Calculations with AM05 in SIESTA provide the density of states near the Fermi level and volume per atom of the 9 crystals that contain titanium compiled below.

```json
[
  {"crystal": "Ti2N (I4_1/amd)", "DOS within 0.2 eV of the Fermi level (states/eV per atom)": 0.4, "volume per atom (Å³)": 12.372},
  {"crystal": "Ti3NiSi4 (Pm)", "DOS within 0.2 eV of the Fermi level (states/eV per atom)": 0.5, "volume per atom (Å³)": 13.643},
  {"crystal": "TiAl (WC type)", "DOS within 0.2 eV of the Fermi level (states/eV per atom)": 1.2, "volume per atom (Å³)": 16.275},
  {"crystal": "Zr2Ti3N5 (R-3m)", "DOS within 0.2 eV of the Fermi level (states/eV per atom)": 0.4, "volume per atom (Å³)": 10.348},
  {"crystal": "TiNbCN (P3m1)", "DOS within 0.2 eV of the Fermi level (states/eV per atom)": 0.5, "volume per atom (Å³)": 10.660},
  {"crystal": "TiTaSi2Ge2 (F222)", "DOS within 0.2 eV of the Fermi level (states/eV per atom)": 0.3, "volume per atom (Å³)": 14.811},
  {"crystal": "TiW3N2 (Imm2)", "DOS within 0.2 eV of the Fermi level (states/eV per atom)": 0.4, "volume per atom (Å³)": 11.782},
  {"crystal": "TiNi (WC type)", "DOS within 0.2 eV of the Fermi level (states/eV per atom)": 1.4, "volume per atom (Å³)": 13.109},
  {"crystal": "Ti3NiS6 (R-3)", "DOS within 0.2 eV of the Fermi level (states/eV per atom)": 0.4, "volume per atom (Å³)": 16.223}
]
```

Sorting the crystals by density of states near the Fermi level does not produce any clear ordering in volume per atom. The 4 crystals that contain nitrogen have a mean volume per atom of 11.290 Å³, the others one of 14.812 Å³.